Calculated lattice parameter a and lattice parameter b of crystals of space group C222 that contain cobalt

Below are 10 crystals of space group C222 that contain cobalt with their lattice parameter a and lattice parameter b, as calculated in MACE with MACE-MPA-0.

```
crystal       a (Å)   b (Å)
CoCuSn8      6.3863  11.718
CoNiSn8      6.2879  11.699
CoAgSn8      6.5690  11.584
Hf2CoPd3Si4  5.4494  10.142
Hf2CoNi3Si4  5.2913   9.716
Y2Fe3CoB4    5.0668   9.569
Y2FeCo3B4    5.0371   9.451
Hf2CoRu3Si4  5.6785   9.414
Mg12Co5Ni    5.1961   8.819
Ti2TaCo6     4.5247   7.884
```

CoAgSn8 comes out with the largest lattice parameter a, at 6.5690 Å, while Ti2TaCo6 has the smallest lattice parameter a, at 4.5247 Å. There is a rough trend that the lattice parameter a is larger where the lattice parameter b is larger. The trend breaks for Hf2CoNi3Si4 and Hf2CoRu3Si4. Hf2CoNi3Si4 has a lattice parameter b of 9.716 Å and Hf2CoRu3Si4 one of 9.414 Å, yet the lattice parameter a is 5.2913 Å for Hf2CoNi3Si4 and 5.6785 Å for Hf2CoRu3Si4, so smaller for Hf2CoNi3Si4.